### Films with (110) faces that contain indium: surface energy, work function and mean nearest-neighbour distance from calculation

The values in the table are the surface energy, work function and mean nearest-neighbour distance of 8 films with (110) faces that contain indium, each calculated with PBE in VASP.

| crystal | crystal structure | film | surface energy (J/m²) | work function (eV) | mean nearest-neighbour distance (Å) |
|---|---|---|---|---|---|
| NaIn(110) | CsCl type | 13.4 Å | 0.298 | 2.95 | 3.267 |
| Al3In(110) | Pmmm | 4.8 Å | 0.610 | 4.13 | 2.912 |
| Al4In(110) | I4/mmm | 6.3 Å | 0.652 | 4.28 | 2.904 |
| AlInPt(110) | half-Heusler | 8.8 Å | 0.894 | 4.28 | 2.598 |
| Al3InCu2(110) | Fmm2 | 4.3 Å | 0.884 | 4.32 | 2.530 |
| GaInPt(110) | half-Heusler | 11.1 Å | 0.791 | 4.35 | 2.669 |
| InNi2Sn(110) | Heusler | 4.5 Å | 0.644 | 4.46 | 2.684 |
| InN(110) | rock salt | 6.7 Å | 1.353 | 4.55 | 2.234 |

At one end of the range was InN(110), with a work function of 4.55 eV. At the other was NaIn(110), with 2.95 eV. Crystals with a larger mean nearest-neighbour distance mostly had a smaller work function. Not every pair followed this tendency. InNi2Sn(110) had the larger mean nearest-neighbour distance (2.684 Å against 2.598 Å for AlInPt(110)), yet its work function was larger: 4.46 eV against 4.28 eV.